**Crystals that contain oxygen: Poisson's ratio and shear modulus**

Calculations with PET-OMat-S, run in UPET, provide the Poisson's ratio and shear modulus of the 10 crystals that contain oxygen in the table below. We take the mean atomic mass from the chemical formula. No calculation is needed for it.

| crystal | mean atomic mass (u) | Poisson's ratio | shear modulus (GPa) |
|---|---|---|---|
| Zr5HfO6 (P-6) | 61 | 0.2041 | 113.5 |
| BaSr2Fe3O9 (P-3m1) | 42 | 0.2260 | 81.7 |
| LaAl2BiO6 (P4/mmm) | 50 | 0.2376 | 121.1 |
| SrCuO2 (P4/mmm) | 46 | 0.2547 | 64.2 |
| Ta2NiO6 (P-1) | 57 | 0.2642 | 46.0 |
| LaEuVPO8 (I-4m2) | 42 | 0.3402 | 34.3 |
| LiMnAsO4 (I-4) | 29 | 0.3460 | 17.1 |
| SmAgO3 (cubic perovskite) | 61 | 0.3768 | 40.8 |
| NaVZnO4 (Cmcm) | 29 | 0.3805 | 18.9 |
| Hf2WGeO8 (P2) | 62 | 0.4055 | 26.0 |

- In most cases, a crystal with a higher shear modulus shows a lower Poisson's ratio.
- Compare Hf2WGeO8 with LiMnAsO4: the shear modulus is 26.0 GPa for Hf2WGeO8 and 17.1 GPa for LiMnAsO4, while the Poisson's ratio is 0.4055 and 0.3460. So the crystal with the higher shear modulus here has the higher Poisson's ratio.
- The shear modulus ranges from 17.1 GPa for LiMnAsO4 to 121.1 GPa for LaAl2BiO6.

Calculations of this kind do not show whether all of these crystals can be made, and some of them exist only on paper.